## Calculated mean nearest-neighbour distance and density for crystals that contain germanium

We consider 10 crystals that contain germanium. Their mean nearest-neighbour distance and density were calculated with GPAW at the PBEsol level and are listed below.

| crystal | mean nearest-neighbour distance (Å) | density (g/cm³) |
|---|---|---|
| Si3GeO8 (P3m1) | 1.6263 | 2.15 |
| GeSn4C3 (P-43m) | 2.2720 | 6.50 |
| Si3Ge3C (Cm) | 2.1385 | 4.14 |
| Zr2Si3Ge (Amm2) | 2.5811 | 5.64 |
| BeGeP2 (P3m1) | 2.2044 | 3.43 |
| HfSi5Ge6 (P-4m2) | 2.4244 | 4.65 |
| LiMgGa2Ge2 (P3m1) | 2.6867 | 4.81 |
| Si3Ge7 (Imm2) | 2.4049 | 4.47 |
| SrInGe (Pnma) | 2.9497 | 5.82 |
| TiNbGe (P-62m) | 2.5939 | 7.34 |

Of the crystals listed, SrInGe has the largest mean nearest-neighbour distance, 2.9497 Å, and Si3GeO8 the smallest, 1.6263 Å. On the whole, the crystals with the larger mean nearest-neighbour distance are also those with the higher density. LiMgGa2Ge2 and GeSn4C3 form an exception: with mean nearest-neighbour distance values of 2.6867 Å and 2.2720 Å, the density of LiMgGa2Ge2 (4.81 g/cm³) is lower than that of GeSn4C3 (6.50 g/cm³). A further exception is found when SrInGe is compared with TiNbGe: SrInGe has the larger mean nearest-neighbour distance (2.9497 Å against 2.5939 Å), yet its density is lower than that of TiNbGe (5.82 g/cm³ against 7.34 g/cm³).